This entry collects 13 crystals of four elements. For each one I list the effective electron mass and mean nearest-neighbour distance, calculated in CP2K at the PBE level.

| crystal | structure | electron mass (mₑ) | mean nearest-neighbour distance (Å) |
|---|---|---|---|
| Sr2ZrSnO6 | I4/m | 0.467 | 2.208 |
| K6NbPSe8 | R3 | 0.521 | 2.710 |
| CaTaSbO6 | F-43m | 0.355 | 2.058 |
| Li2TaPO6 | P4/m | 0.487 | 1.886 |
| V2InTlO6 | R-3 | 4.748 | 1.795 |
| YSc2AlN4 | P2/m | 0.213 | 2.231 |
| Sc2AlInN4 | P3m1 | 0.257 | 2.038 |
| Al2Ga2InP5 | R3m | 0.122 | 2.401 |
| SrTaSbO6 | F-43m | 0.350 | 2.070 |
| Ca2HfPbO6 | I4/m | 0.409 | 2.157 |
| NbAlPb2O6 | I4mm | 0.572 | 2.126 |
| Ba2SnPbO6 | C2/m | 0.610 | 2.256 |
| Ba2ClOF | Cmme | 0.501 | 2.724 |

Sorting by the effective electron mass does not bring the mean nearest-neighbour distance into any recognisable order.